# A table of Poisson's ratio and bulk modulus for crystals that contain iron

For 14 crystals that contain iron, the Poisson's ratio and bulk modulus given below were calculated with MEAM in LAMMPS 22 Jul 2025.

| crystal | structure | Poisson's ratio | bulk modulus (GPa) |
|---|---|---|---|
| FeCo2Ni2 | I4/mmm | 0.3280 | 218.62 |
| Fe4Co3 | R3 | 0.3652 | 207.30 |
| MnFeCo3Ni3 | R-3m | 0.3214 | 203.34 |
| MnFe4Co6Ni5 | Fmmm | 0.3227 | 199.92 |
| FeCo3Ni | R3m | 0.3208 | 198.09 |
| Fe2CoNi5 | Pmmm | 0.2924 | 190.76 |
| MnFe2Co2Ni7 | P2/m | 0.3056 | 188.19 |
| MnFe2Co | Pmmm | 0.3279 | 185.96 |
| Mn3Fe9Co4 | Pmmm | 0.3177 | 185.67 |
| MnFe2Co | P4mm | 0.3383 | 177.67 |
| CrFeNi2 | P4mm | 0.3504 | 176.88 |
| Fe3Ni | Fm-3m | 0.3304 | 172.95 |
| Mn2FeCo | P4/mmm | 0.3516 | 165.70 |
| MnFe3 | P2/m | 0.2855 | 160.03 |

Among these crystals, the Poisson's ratio is highest for Fe4Co3 (0.3652) and lowest for MnFe3 (0.2855). The bulk modulus and the Poisson's ratio show no clear relation in this table.